The values in this table are maximum atomic spin moment and maximum shift of a host atom for 8 point defects in crystals that contain silicon, calculated in VASP at the PBE level.

```json
[
  {"crystal": "Si2GeN4", "crystal structure": "P1", "defect": "N vacancy (site 8 of 16), cell of 27 atoms", "max. spin moment of an atom (μB)": 0.2, "max. shift of a host atom (Å)": 0.413},
  {"crystal": "SiO2", "crystal structure": "P3_121", "defect": "Cu interstitial, cell of 28 atoms", "max. spin moment of an atom (μB)": 0.2, "max. shift of a host atom (Å)": 0.416},
  {"crystal": "ZrSiO4", "crystal structure": "F-43m", "defect": "Si vacancy, cell of 23 atoms", "max. spin moment of an atom (μB)": 0.4, "max. shift of a host atom (Å)": 0.952},
  {"crystal": "FeSi", "crystal structure": "P2_13", "defect": "Si-on-Fe antisite, cell of 32 atoms", "max. spin moment of an atom (μB)": 0.5, "max. shift of a host atom (Å)": 0.163},
  {"crystal": "Y2SiGeO7", "crystal structure": "Cm", "defect": "Y vacancy, cell of 32 atoms", "max. spin moment of an atom (μB)": 0.5, "max. shift of a host atom (Å)": 0.737},
  {"crystal": "SiGeO4", "crystal structure": "P2_12_12", "defect": "Si vacancy, cell of 23 atoms", "max. spin moment of an atom (μB)": 0.5, "max. shift of a host atom (Å)": 0.226},
  {"crystal": "TiSiO4", "crystal structure": "F-43m", "defect": "Si vacancy, cell of 23 atoms", "max. spin moment of an atom (μB)": 0.7, "max. shift of a host atom (Å)": 0.028},
  {"crystal": "VNiSi", "crystal structure": "half-Heusler", "defect": "Ni-on-Si antisite, cell of 24 atoms", "max. spin moment of an atom (μB)": 1.0, "max. shift of a host atom (Å)": 0.098}
]
```

If you compare maximum atomic spin moments and maximum shifts of a host atom, the crystals with the larger maximum atomic spin moments mostly have the smaller maximum shifts of a host atom. An example that does not fit is the Y vacancy in Y2SiGeO7 against the N vacancy in Si2GeN4: 0.5 μB against 0.2 μB in maximum atomic spin moment, but 0.737 Å against 0.413 Å in maximum shift of a host atom, so the maximum shift of a host atom of the Y vacancy in Y2SiGeO7 is larger.